In the table, calculated values of the volume per atom and density are given for 7 crystals that contain lanthanum. The calculations were performed with VASP at the PBE+D3(BJ) level. The mean atomic mass is not a result of the calculations but follows directly from the chemical formula.

```
crystal    structure  volume per atom (Å³)  density (g/cm³)  mean atomic mass (u)
La3Te4         I-43d                 31.03             7.09                132.45
La3In     Cu3Au type                 30.94             7.13                132.89
LaMg       CsCl type                 29.58             4.58                 81.61
LaAl3Ag         Cmcm                 20.39             5.34                 65.55
LaRu2    cubic Laves                 18.50            10.20                113.68
LaTaNO2         Imma                 13.13             9.25                 73.17
LaB6           Pm-3m                 10.01             4.83                 29.11
```

Of all entries, La3Te4 has the largest volume per atom and LaB6 the smallest, with 31.03 Å³ and 10.01 Å³ respectively. Crystals with a larger volume per atom tend to have a higher mean atomic mass as well. La3Te4 goes against this: its volume per atom is larger than that of La3In (31.03 Å³ against 30.94 Å³), yet its mean atomic mass is lower (132.45 u against 132.89 u).